# Formation energy and volume per atom in a set of crystals that contain nickel

This table holds calculated formation energy and volume per atom for 9 crystals that contain nickel. The method was SevenNet-0, run in SevenNet. The mean atomic mass is not a calculated result. It follows directly from the formula.

<table>
<tr><th>crystal</th><th>mean atomic mass (u)</th><th>formation energy (eV/atom)</th><th>volume per atom (Å³)</th></tr>
<tr><td>CoNiSi4 (Fd-3m)</td><td>38.3</td><td>-0.4386</td><td>13.1</td></tr>
<tr><td>InNi2Sb (Pmn2_1)</td><td>88.5</td><td>-0.1782</td><td>16.6</td></tr>
<tr><td>FeNi (R-3m)</td><td>57.3</td><td>-0.0153</td><td>11.3</td></tr>
<tr><td>MnCo2Ni (Pmm2)</td><td>57.9</td><td>0.0395</td><td>10.9</td></tr>
<tr><td>NiRuSi4 (R-3m)</td><td>45.4</td><td>-0.3972</td><td>14.3</td></tr>
<tr><td>LaNi2P2 (I4/mmm)</td><td>63.6</td><td>-1.0207</td><td>15.5</td></tr>
<tr><td>Ni4Cu5Sn3 (P3m1)</td><td>75.7</td><td>-0.0607</td><td>13.7</td></tr>
<tr><td>CoNi2Pt (P2/m)</td><td>92.8</td><td>-0.0359</td><td>12.3</td></tr>
<tr><td>ZrNi4As2 (P4_2/mnm)</td><td>68.0</td><td>-0.5517</td><td>13.5</td></tr>
</table>

On the whole, a crystal with a larger volume per atom has a lower formation energy. This is a tendency, not a law. InNi2Sb and ZrNi4As2 break the pattern. With 16.6 Å³ against 13.5 Å³, InNi2Sb has the larger volume per atom. Its formation energy of -0.1782 eV/atom is higher than the -0.5517 eV/atom of ZrNi4As2.

Likewise, compare Ni4Cu5Sn3 with CoNiSi4. With 13.7 Å³, Ni4Cu5Sn3 has the larger volume per atom, while CoNiSi4 has 13.1 Å³. Still, the formation energy of Ni4Cu5Sn3 is higher: -0.0607 eV/atom, whereas CoNiSi4 has -0.4386 eV/atom. A near match in volume per atom (13.7 Å³ for Ni4Cu5Sn3, 13.5 Å³ for ZrNi4As2) does not mean a near match in formation energy. Here it is -0.0607 eV/atom against -0.5517 eV/atom. InNi2Sb has the largest volume per atom in the table, at 16.6 Å³. MnCo2Ni has the smallest volume per atom, at 10.9 Å³. Take the averages. The 3 crystals that contain cobalt come to 12.1 Å³ in volume per atom, and the rest to 14.2 Å³.